Calculated maximum zone-centre phonon frequency without LO shift, volume per atom and density for a set of crystals of space group Pm

I calculated the maximum zone-centre phonon frequency without LO shift, volume per atom and density of 8 crystals of space group Pm with MACE-MPA-0 in MACE. The results are in the table. The mean atomic mass column comes from the formula, not from the calculations.

```
crystal       max. phonon at Γ, no LO shift (cm⁻¹)  volume per atom (Å³)  mean atomic mass (u)  density (g/cm³)
MnFe3B4                                        693                   7.8                  33.2              7.1
Mn3RuO8                                        522                  11.3                  32.8              4.8
TiNb2WO8                                       550                  12.0                  45.5              6.3
Ni3PdSi4                                       374                  12.8                  49.4              6.4
TiNiSiGe                                       312                  14.3                  51.8              6.0
Ti5Ni4Pt4Ge3                                   267                  14.6                  92.0             10.5
SiGe5P8                                        452                  22.6                  45.6              3.4
TaSbSe5                                        267                  38.2                  99.7              4.3
```

The mean maximum zone-centre phonon frequency without LO shift is 318 cm⁻¹ for the 3 crystals that contain nickel and 497 cm⁻¹ for the remainder. On the whole, the mean atomic mass is lower where the maximum zone-centre phonon frequency without LO shift is higher. MnFe3B4 and Mn3RuO8 go against this. The maximum zone-centre phonon frequency without LO shift of MnFe3B4 is higher (693 cm⁻¹ against 522 cm⁻¹), but its mean atomic mass is higher (33.2 u against 32.8 u).